The transverse speed of sound and formation energy of crystals that contain tin

This section collects the transverse speed of sound and formation energy of 7 crystals that contain tin. Every value was obtained from PBEsol calculations carried out in GPAW 26.7.0.

| crystal | structure | transverse speed of sound (km/s) | formation energy (eV/atom) |
|---|---|---|---|
| SnPb3S4 | Pm-3m | 2.12 | −0.518 |
| SnPb2SeS2 | I4/mmm | 2.05 | −0.513 |
| SnPb2S3 | P-3m1 | 2.18 | −0.522 |
| Sn4TeSeS6 | R3m | 2.18 | −0.379 |
| Rb2SnCl6 | Fm-3m | 1.49 | −1.572 |
| SiGe2Sn | P-4m2 | 2.88 | 0.066 |
| SnC | wurtzite | 3.64 | 0.739 |

In these crystals, a higher formation energy generally goes along with a higher transverse speed of sound. The trend does not hold for every pair. For SnPb2SeS2 the formation energy is −0.513 eV/atom, higher than the −0.522 eV/atom of SnPb2S3, but the transverse speed of sound of SnPb2SeS2 is 2.05 km/s, which is lower than the 2.18 km/s found for SnPb2S3. The formation energy ranges from −1.572 eV/atom for Rb2SnCl6 to 0.739 eV/atom for SnC.